**Exercise on crystals of four elements: formation energy and volume per atom**

Using VASP 6.6.1 at the PBEsol level, we computed the formation energy and volume per atom of 14 crystals of four elements. The table collects these results. Unlike the other values, the mean atomic mass needs no calculation beyond the formula.

\begin{tabular}{lrrrr}
\hline
crystal & structure & formation energy (eV/atom) & volume per atom (Å³) & mean atomic mass (u) \\
\hline
Ba3SrHg2Bi4 & Cm & -0.7491 & 37.641 & 174 \\
Sc5AlIn2N8 & P2 & -1.3729 & 11.209 & 37 \\
Mg2Zn3BeTe6 & P3m1 & -0.4904 & 28.674 & 85 \\
Mg3CdSn2O8 & Imm2 & -2.1369 & 12.195 & 39 \\
Ga5InSb3P3 & Cm & -0.1672 & 24.918 & 77 \\
HfTaGeO6 & Imm2 & -2.5435 & 10.165 & 59 \\
SnBiSbS4 & I-4m2 & -0.2844 & 24.861 & 83 \\
Au2PbCO & Amm2 & 0.4410 & 16.854 & 126 \\
In2CuAuO4 & C2/m & -1.1104 & 14.150 & 69 \\
ZnHg3SeS3 & Pm & -0.3100 & 24.657 & 105 \\
RbNa3Li4O4 & Pm & -1.4620 & 12.264 & 21 \\
HfCoNiSi2 & Cmme & -0.8295 & 13.081 & 70 \\
HfSiGe2O8 & P3m1 & -2.3479 & 21.893 & 40 \\
AlIn6As5P2 & Cm & -0.2263 & 26.557 & 82 \\
\hline
\end{tabular}

- Compare the mean atomic mass with the formation energy: where one is higher, the other is usually higher too.
- The tendency does not hold for Ba3SrHg2Bi4 and Ga5InSb3P3. The mean atomic mass of Ba3SrHg2Bi4 is higher, 174 u against 77 u, but its formation energy, −0.7491 eV/atom, is lower than that of Ga5InSb3P3, −0.1672 eV/atom.
- Compare also HfTaGeO6 with Sc5AlIn2N8. With 59 u against 37 u, HfTaGeO6 has the higher mean atomic mass, while its formation energy is lower: −2.5435 eV/atom for HfTaGeO6 and −1.3729 eV/atom for Sc5AlIn2N8.
- The 3 crystals that contain hafnium have a mean formation energy of −1.9070 eV/atom, the others one of −0.7153 eV/atom.
- The formation energy ranges from −2.5435 eV/atom for HfTaGeO6 to 0.4410 eV/atom for Au2PbCO.